### Computed minimum direct gaps for crystals that contain sulfur

This report covers 16 crystals that contain sulfur. Their minimum direct gaps were obtained from DD-r2SCANH calculations carried out in VASP 6.6.1 and are given in the following table. Before the present calculations, HSE06+D3 had been used to relax the crystal structures. It should be stated that the mean atomic mass follows from the formula alone and is not a calculated quantity.

| crystal | mean atomic mass (u) | minimum direct gap (eV) |
|---|---|---|
| SnS2 (P6_3mc) | 61 | 2.81 |
| CS2 (rutile) | 25 | 5.78 |
| H5C5SN3 (P-1) | 10 | 4.49 |
| Bi2S2O (P4/nmm) | 100 | 1.31 |
| Mg2Al2Te2S3 (P-3m1) | 50 | 4.19 |
| CS2 (Cmce) | 25 | 5.78 |
| CS2 (P4_2/mnm) | 25 | 5.78 |
| H2C7S6 (P-1) | 19 | 2.99 |
| CS2 (Pnma) | 25 | 5.98 |
| Mg2Ga2Te2S3 (P-3m1) | 60 | 3.15 |
| CS2 (Pa-3) | 25 | 6.26 |
| Ga8Se5S3 (P3m1) | 66 | 2.36 |
| Mg2In2Te2S3 (P-3m1) | 70 | 2.76 |
| CSO (R3m) | 20 | 8.83 |
| MoS2 (R3m) | 53 | 2.30 |
| HgS (P3_221) | 116 | 2.77 |

Among all entries, the minimum direct gap is largest for CSO, with 8.83 eV, and smallest for Bi2S2O, with 1.31 eV. Crystals with a higher mean atomic mass tend to have a smaller minimum direct gap, although the relation is not strict.

One departure from the trend concerns CS2 (Pa-3) and H5C5SN3. With a mean atomic mass of 25 u, CS2 (Pa-3) lies above H5C5SN3 at 10 u, but its minimum direct gap, 6.26 eV, is larger than that of H5C5SN3, 4.49 eV. In the series Mg2Al2Te2S3 4.19 eV, Mg2Ga2Te2S3 3.15 eV, Mg2In2Te2S3 2.76 eV, only one element changes, moving down a single group of the periodic table, and the minimum direct gap falls at each step. The 8 crystals that contain carbon have a mean minimum direct gap of 5.74 eV, compared with 2.71 eV for the others.